## Density and volume per atom across a set of crystals of space group I4mm

Calculations with RPBE in the unnamed plane-wave code provide the density and volume per atom of the 6 crystals of space group I4mm gathered in the table below. The column of mean atomic masses is derived from the formulae and does not depend on the calculations.

| crystal | density (g/cm³) | volume per atom (Å³) | mean atomic mass (u) |
|---|---|---|---|
| CuPt2Mo2 | 14.253 | 15.043 | 129 |
| CuAg2Mo2 | 9.787 | 15.990 | 94 |
| CuRh2Mo2 | 10.528 | 14.551 | 92 |
| Al2CuMo2 | 6.879 | 14.938 | 62 |
| ZrHfTiN3 | 8.650 | 11.505 | 60 |
| ZrTiNbN3 | 6.817 | 11.125 | 46 |

Of the crystals listed, CuAg2Mo2 has the largest volume per atom, 15.990 Å³, and ZrTiNbN3 the smallest, at 11.125 Å³. A tendency can be seen between the two properties, in that a higher mean atomic mass usually comes with a larger volume per atom. A departure from this tendency is seen for CuPt2Mo2 and CuAg2Mo2. Of the two, CuPt2Mo2 has the higher mean atomic mass, 129 u compared with 94 u, whereas its volume per atom, 15.043 Å³, is smaller than the 15.990 Å³ of CuAg2Mo2.

RPBE usually gives volumes slightly larger than measured ones, and therefore densities that are slightly too low.